Band gap, Debye temperature and effective hole mass of crystals of space group Cm

Below are calculated band gap, Debye temperature and effective hole mass for 6 crystals of space group Cm. Method: PBE, program: CP2K. Whether all of these crystals can be made is not something these calculations show. A few exist only on paper.

| crystal | band gap (eV) | elastic Debye temperature (K) | hole mass (mₑ) |
|---|---|---|---|
| Ga3In2As2P3 | 0.37 | 324 | 0.1 |
| Si4Ge5Sn | 0.30 | 394 | 0.1 |
| Al3In2SbAs4 | 0.48 | 293 | 0.1 |
| Pb6TeSe3S2 | 0.32 | 151 | 0.4 |
| Pb6Te2Se3S | 0.34 | 139 | 0.4 |
| Pb2SeS | 0.32 | 159 | 0.4 |

Si4Ge5Sn has the highest Debye temperature in the table at 394 K, and Pb6Te2Se3S the lowest at 139 K. On the whole, effective hole mass goes down as Debye temperature goes up: where the Debye temperature is higher, the effective hole mass tends to be smaller. Splitting the table: 3 crystals contain lead, and their mean Debye temperature is 150 K, against 337 K for the remaining ones.